**Crystals of four elements and their calculated maximum zone-centre phonon frequency without LO shift and formation energy**

The table below lists the maximum zone-centre phonon frequency without LO shift and formation energy of 12 crystals of four elements, calculated with PET-OMat-S in UPET.

```
crystal	structure	max. phonon at Γ, no LO shift (cm⁻¹)	formation energy (eV/atom)
AgPdPt4Sn2	R3m	156.03	-0.23
SrZnGaPt	R3m	193.29	-0.63
NaLiAg2Se2	P4mm	197.48	-0.62
NiCuSe2S2	P2/m	392.80	-0.15
Hg4SnTeSe4	R3m	143.65	-0.11
SrZrPd2P2	R3m	247.43	-0.78
In6Bi2Sb3P	Cm	269.50	-0.05
Al3NiCuRu	P3m1	333.35	-0.51
Ga2Tl2Te3Se	Fmm2	233.15	-0.42
SrCaMn2Bi4	P4mm	169.62	-0.24
Hf2Pt2SeS7	Cm	353.77	-0.89
Mn3FeNiPd3	Imm2	238.24	-0.10
```

Of all entries, In6Bi2Sb3P shows the highest formation energy, -0.05 eV/atom, and Hf2Pt2SeS7 the lowest, -0.89 eV/atom. Within this set, the formation energy does not vary in any consistent way with the maximum zone-centre phonon frequency without LO shift. Those 3 crystals that contain platinum show a mean formation energy of -0.58 eV/atom, whereas the others show -0.33 eV/atom.